## Net spin moments per atom for crystals that contain nickel

We calculated net spin moments per atom for 16 crystals that contain nickel. The method was rSCAN. The program was VASP 6.6.1. The results are listed below. The structures used here come from an earlier relaxation with PBE. Mean atomic masses were not calculated by the method. They are taken from the formula.

| crystal | net moment per atom (μB) | mean atomic mass (u) |
|---|---|---|
| ZnCoNiSn (P4mm) | 0.3 | 75.43 |
| K2NiF4 (I4/mmm) | 0.3 | 30.41 |
| NiAgPt2 (P4/mmm) | 0.3 | 139.18 |
| Na2CoNiO4 (P-3m1) | 0.5 | 28.45 |
| Ni2PdPt (P4mm) | 0.5 | 104.72 |
| K2CoNiO4 (P-3m1) | 0.6 | 32.48 |
| ZnFeNiSn (P4mm) | 0.7 | 74.66 |
| CoNi4Cu (Cm) | 0.8 | 59.54 |
| MnZnNiSn (P4mm) | 0.9 | 74.43 |
| InCo2Ni (I4/mmm) | 1.0 | 72.84 |
| Co4NiCu (Cm) | 1.3 | 59.66 |
| Fe3Ni7Pt2 (Pmmm) | 1.3 | 80.71 |
| MnNi3 (Cu3Au type) | 1.4 | 57.75 |
| Fe2CoNi2Pt3 (Pmm2) | 1.4 | 109.16 |
| Fe3Co2Ni7 (Pmmm) | 1.4 | 58.02 |
| MnCo2Ni (I4/mmm) | 2.0 | 57.87 |

Sorting by mean atomic mass gives no clear order in net spin moment per atom. The 3 crystals that contain manganese have a mean net spin moment per atom of 1.4 μB. The others have a mean of 0.8 μB.